## Maximum gap near the Fermi level and distance to the site's neighbours of point defects in crystals that contain zinc

Listed below are 9 point defects in crystals that contain zinc together with their maximum gap near the Fermi level and distance to the site's neighbours. The values come from PBEsol calculations performed in VASP 6.6.1.

| crystal | crystal structure | defect | max. gap near the Fermi level (eV) | mean distance to neighbours (Å) |
|---|---|---|---|---|
| ZnO | wurtzite | As-doped, cell of 36 atoms | 0.3 | 2.3199 |
| Zn3HgTe4 | Amm2 | 6.25% Sb | 0.4 | 2.6302 |
| MgZn3O4 | I-42m | Ni-doped, cell of 32 atoms | 0.4 | 1.9471 |
| ZnCu2GeS4 | I-42m | Si-doped, cell of 40 atoms | 0.6 | 2.1620 |
| MgZn2CdSe4 | Pm | 12.5% Ga | 0.8 | 2.5654 |
| Zn2TeSe | Pm | I-doped, cell of 24 atoms | 0.9 | 2.8138 |
| Zn5Cd3S8 | P3m1 | Al-doped, cell of 48 atoms | 0.9 | 2.3081 |
| MgZnCd2Se4 | Cm | Al-doped, cell of 32 atoms | 1.1 | 2.4229 |
| ZnGa4CdO8 | F-43m | Ge-doped, cell of 28 atoms | 1.7 | 1.9536 |

The maximum gaps near the Fermi level range from 0.3 eV for As-doped ZnO to 1.7 eV for Ge-doped ZnGa4CdO8. The maximum gap near the Fermi level and the distance to the site's neighbours appear to be unrelated for the crystals considered here. For the 4 entries that contain cadmium, the maximum gap near the Fermi level averages 1.1 eV. The corresponding mean for the other entries is 0.5 eV.